I computed the volume per atom and band gap of 12 crystals of space group P2_1 that contain oxygen at the PBEsol level with VASP 6.6.1, and the table below summarizes the values.

| crystal | volume per atom (Å³) | band gap (eV) |
|---|---|---|
| SiO2 | 15.4 | 5.576 |
| AlPO4 | 15.9 | 5.544 |
| TiGeO4 | 18.6 | 3.982 |
| Cd3S3O10 | 13.4 | 3.471 |
| Cd3Se3O10 | 14.3 | 3.161 |
| TaAlO4 | 9.8 | 2.924 |
| ZrHfTi2O8 | 11.2 | 2.747 |
| TiNbNO3 | 10.1 | 2.036 |
| SnCO4 | 11.4 | 1.683 |
| Cu4SeSO2 | 14.2 | 0.000 |
| VWO4 | 10.3 | 0.000 |
| HfVO4 | 9.8 | 0.000 |

Crystals with a larger volume per atom tend to have a larger band gap as well, although the trend is not without exceptions. The tendency does not hold for Cu4SeSO2 and TaAlO4. The volume per atom of Cu4SeSO2 is larger (14.2 Å³, against 9.8 Å³ for TaAlO4). Its band gap is smaller (0.000 eV, against 2.924 eV). The volume per atom of Cd3Se3O10 (14.3 Å³) is close to that of Cu4SeSO2 (14.2 Å³), whereas the band gap is 3.161 eV for Cd3Se3O10 and 0.000 eV for Cu4SeSO2.